### Ionisation energy and band gap across films that contain tellurium

Below are 15 films that contain tellurium. For each one, the table shows the ionisation energy and band gap that come out of our WC calculations in SIESTA 5.4.2. The geometry comes from another method: we relax each crystal structure with PBEsol before computing anything else.

<table>
<tr><th>crystal</th><th>crystal structure</th><th>film</th><th>ionisation energy (eV)</th><th>band gap (eV)</th></tr>
<tr><td>Cd3Te2Se(100)</td><td>Imm2</td><td>9.0 Å</td><td>5.46</td><td>1.60</td></tr>
<tr><td>ZnHg3Te2Se2(010)</td><td>Cm</td><td>6.6 Å</td><td>5.09</td><td>1.27</td></tr>
<tr><td>Ga4TeSe5(010)</td><td>–</td><td>12 Å, Te at the surface</td><td>4.98</td><td>1.13</td></tr>
<tr><td>ZnCdHgTe3(010)</td><td>Imm2</td><td>9.0 Å</td><td>5.12</td><td>1.39</td></tr>
<tr><td>MgCd4Te2Se3(11-20)</td><td>R3m</td><td>6.6 Å</td><td>5.55</td><td>1.80</td></tr>
<tr><td>SnPb2TeSe2(100)</td><td>Immm</td><td>4.3 Å</td><td>4.07</td><td>0.64</td></tr>
<tr><td>SnPb4TeSe4(11-20)</td><td>R3m</td><td>8.7 Å</td><td>4.57</td><td>0.83</td></tr>
<tr><td>MgCdTe2(11-20)</td><td>P3m1</td><td>9.2 Å</td><td>5.62</td><td>2.26</td></tr>
<tr><td>CdHgTeS(11-20)</td><td>P3m1</td><td>8.7 Å</td><td>5.30</td><td>1.44</td></tr>
<tr><td>CaTe(001)</td><td>rock salt</td><td>9.4 Å</td><td>4.53</td><td>1.89</td></tr>
<tr><td>In2TeC(11-20)</td><td>R3m</td><td>5.9 Å</td><td>4.53</td><td>0.34</td></tr>
<tr><td>GaCuTe2(110)</td><td>I-42d</td><td>4.2 Å</td><td>4.92</td><td>1.32</td></tr>
<tr><td>ZnCd2Te2Se(11-20)</td><td>P3m1</td><td>8.8 Å</td><td>5.35</td><td>1.60</td></tr>
<tr><td>GeSn2Te2Se(11-20)</td><td>P3m1</td><td>8.5 Å</td><td>4.61</td><td>0.60</td></tr>
<tr><td>InTe(101)</td><td>I4/mcm</td><td>5.4 Å</td><td>4.59</td><td>0.56</td></tr>
</table>

When the band gap goes up, the ionisation energy mostly goes up with it. One exception shows up with CaTe(001) and ZnHg3Te2Se2(010): CaTe(001) has the larger band gap (1.89 eV against 1.27 eV), and still its ionisation energy is lower, 4.53 eV against 5.09 eV. Averaging the band gap over the 6 crystals that contain cadmium gives 1.68 eV. Over the remaining crystals it gives 0.95 eV. The band gap runs from 0.34 eV for In2TeC(11-20) up to 2.26 eV for MgCdTe2(11-20).